## Point defects in crystals that contain platinum: outward shift of the neighbours and maximum shift of a host atom

For 17 point defects in crystals that contain platinum, the outward shift of the neighbours and maximum shift of a host atom were calculated with PBE in VASP and are given in the table.

```json
[
  {"crystal": "MgPtSb", "crystal structure": "half-Heusler", "defect": "Sb-on-Pt antisite, cell of 24 atoms", "mean outward shift of neighbours (Å)": 0.228, "max. shift of a host atom (Å)": 0.23},
  {"crystal": "InPt5P", "crystal structure": "P4/mmm", "defect": "In-on-P antisite, cell of 28 atoms", "mean outward shift of neighbours (Å)": 0.148, "max. shift of a host atom (Å)": 0.15},
  {"crystal": "InPt5As", "crystal structure": "P4/mmm", "defect": "Pt-on-As antisite, cell of 28 atoms", "mean outward shift of neighbours (Å)": 0.076, "max. shift of a host atom (Å)": 0.09},
  {"crystal": "Pt2Si3", "crystal structure": "P6_3/mmc", "defect": "Si vacancy (4-fold site), cell of 29 atoms", "mean outward shift of neighbours (Å)": 0.055, "max. shift of a host atom (Å)": 0.12},
  {"crystal": "V6PtSi", "crystal structure": "Pm-3", "defect": "V-on-Si antisite, cell of 32 atoms", "mean outward shift of neighbours (Å)": 0.016, "max. shift of a host atom (Å)": 0.02},
  {"crystal": "AlPt", "crystal structure": "P2_13", "defect": "Al vacancy, cell of 31 atoms", "mean outward shift of neighbours (Å)": 0.009, "max. shift of a host atom (Å)": 0.07},
  {"crystal": "Co2PdPt", "crystal structure": "Cmmm", "defect": "Pd-on-Pt antisite, cell of 32 atoms", "mean outward shift of neighbours (Å)": 0.002, "max. shift of a host atom (Å)": 0.01},
  {"crystal": "Al3CoPtRh", "crystal structure": "P4mm", "defect": "Rh-on-Pt antisite, cell of 24 atoms", "mean outward shift of neighbours (Å)": -0.012, "max. shift of a host atom (Å)": 0.03},
  {"crystal": "PdPtTe2Se2", "crystal structure": "Pm", "defect": "Pt-on-Se antisite (next to 1 Pd and 2 Pt), cell of 24 atoms", "mean outward shift of neighbours (Å)": -0.035, "max. shift of a host atom (Å)": 0.38},
  {"crystal": "LiIn2Pt", "crystal structure": "Heusler", "defect": "Pt-on-In antisite, cell of 32 atoms", "mean outward shift of neighbours (Å)": -0.043, "max. shift of a host atom (Å)": 0.17},
  {"crystal": "PdPt", "crystal structure": "P4/mmm", "defect": "Pt vacancy, −0.75% biaxial strain in the (001) plane, cell of 31 atoms", "mean outward shift of neighbours (Å)": -0.044, "max. shift of a host atom (Å)": 0.06},
  {"crystal": "NaPt3B", "crystal structure": "P6/mmm", "defect": "Na vacancy (14-fold site), cell of 29 atoms", "mean outward shift of neighbours (Å)": -0.050, "max. shift of a host atom (Å)": 0.43},
  {"crystal": "Pt", "crystal structure": "fcc", "defect": "Pt vacancy, cell of 26 atoms", "mean outward shift of neighbours (Å)": -0.063, "max. shift of a host atom (Å)": 0.06},
  {"crystal": "PtSn2", "crystal structure": "fluorite", "defect": "Pt vacancy, cell of 23 atoms", "mean outward shift of neighbours (Å)": -0.081, "max. shift of a host atom (Å)": 0.08},
  {"crystal": "NaLiPt4", "crystal structure": "F-43m", "defect": "Na vacancy, cell of 23 atoms", "mean outward shift of neighbours (Å)": -0.109, "max. shift of a host atom (Å)": 0.41},
  {"crystal": "MnPtSb", "crystal structure": "half-Heusler", "defect": "Pt vacancy, cell of 23 atoms", "mean outward shift of neighbours (Å)": -0.114, "max. shift of a host atom (Å)": 0.12},
  {"crystal": "Pt3Bi2S2", "crystal structure": "I2_13", "defect": "S vacancy, cell of 27 atoms", "mean outward shift of neighbours (Å)": -0.122, "max. shift of a host atom (Å)": 0.35}
]
```

The largest outward shift of the neighbours in the table belongs to the Sb-on-Pt antisite in MgPtSb (0.228 Å), the smallest to the S vacancy in Pt3Bi2S2 (-0.122 Å). In this table, outward shift of the neighbours and maximum shift of a host atom show no clear relation.